Crystals that contain antimony: minimum optical phonon frequency, Poisson's ratio and Debye temperature

Here 16 crystals that contain antimony appear with their minimum optical phonon frequency, Poisson's ratio and Debye temperature, each computed with PET-OMAD-S using UPET.

| crystal | min. optical phonon at Γ (cm⁻¹) | Poisson's ratio | elastic Debye temperature (K) |
|---|---|---|---|
| NbSb2 (C2/m) | 97.19 | 0.23 | 327.6 |
| B4Sb3P (P-43m) | 121.05 | 0.24 | 466.6 |
| AlBSbP (R3m) | 98.56 | 0.25 | 439.7 |
| Ga4SbAs3 (P-43m) | 68.11 | 0.25 | 294.7 |
| InBSbAs (R3m) | 54.39 | 0.27 | 290.1 |
| GaInSb2 (P-4m2) | 44.15 | 0.27 | 210.6 |
| AlSb3As3P (Pm) | 47.93 | 0.28 | 241.7 |
| Lu2Pt2BiSb (R3m) | 60.32 | 0.29 | 227.8 |
| K2AuSb (Cmcm) | 26.85 | 0.30 | 131.2 |
| In4SbAs2P (Pmm2) | 39.85 | 0.30 | 224.9 |
| PbSb2O6 (P-31m) | 73.46 | 0.31 | 338.6 |
| In3SbAsP (P3m1) | 33.40 | 0.31 | 220.7 |
| NaAg4Sb2 (R-3m) | 39.27 | 0.36 | 160.4 |
| CuPdSb2 (P-3m1) | 95.82 | 0.36 | 228.4 |
| SrMgCuSb2 (P3m1) | 58.24 | 0.36 | 182.8 |
| SrAg4SbAs (R3m) | 50.26 | 0.40 | 152.7 |

A higher minimum optical phonon frequency tends to go with a higher Debye temperature. SrAg4SbAs breaks the pattern relative to In3SbAsP. Its minimum optical phonon frequency is higher (50.26 cm⁻¹ against 33.40 cm⁻¹), and still its Debye temperature is lower (152.7 K against 220.7 K). The tendency fails again for SrMgCuSb2 against AlSb3As3P. With 58.24 cm⁻¹, SrMgCuSb2 has a higher minimum optical phonon frequency than AlSb3As3P with 47.93 cm⁻¹, while its Debye temperature, 182.8 K, is lower than the 241.7 K of AlSb3As3P. The Debye temperature ranges from 131.2 K for K2AuSb to 466.6 K for B4Sb3P. Of the crystals, 3 contain boron. Their mean Debye temperature is 398.8 K, compared with 226.3 K for the rest.